Films with (110) faces and their ionisation energy, band gap and mean nearest-neighbour distance

Calculations with r2SCAN+rVV10 in the unnamed plane-wave code provided the ionisation energy, band gap and mean nearest-neighbour distance for the 12 films with (110) faces in the following table.

```
crystal	crystal structure	film	ionisation energy (eV)	band gap (eV)	mean nearest-neighbour distance (Å)
PbSe(110)	rock salt	13.2 Å	4.770	1.2	2.88
PbS(110)	rock salt	14.6 Å	4.393	0.3	2.85
MgZnTe2(110)	I-42d	6.7 Å	5.713	2.3	2.63
YScInN3(110)	I4mm	9.4 Å	3.816	1.2	2.24
ScInN2(110)	P4/mmm	4.5 Å	3.879	0.3	2.19
ScN(110)	zinc blende	10.3 Å	3.776	1.8	2.06
Ti3Pb2O8(110)	C2/m	10.6 Å	5.700	2.7	1.94
YTaO4(110)	C2/c	4.7 Å	6.495	5.0	1.93
TiO2(110)	rutile	6.5 Å	7.837	2.8	1.85
MgSiO3(110)	Cmcm	7.7 Å	6.326	3.4	1.76
SiGeO4(110)	I4_1md	8.6 Å	8.878	3.8	1.76
Mn2As2O7(110)	C2/m	15.7 Å	5.483	1.3	1.76
```

On the whole, the ionisation energy follows the band gap, with a larger band gap usually accompanied by a higher ionisation energy. This does not hold for ScN(110) and PbS(110). The band gap of ScN(110) is larger (1.8 eV against 0.3 eV), while its ionisation energy is lower (3.776 eV against 4.393 eV). Split by whether they contain oxygen, the crystals give mean values of band gap of 3.2 eV for the 6 that do and 1.2 eV for those that do not.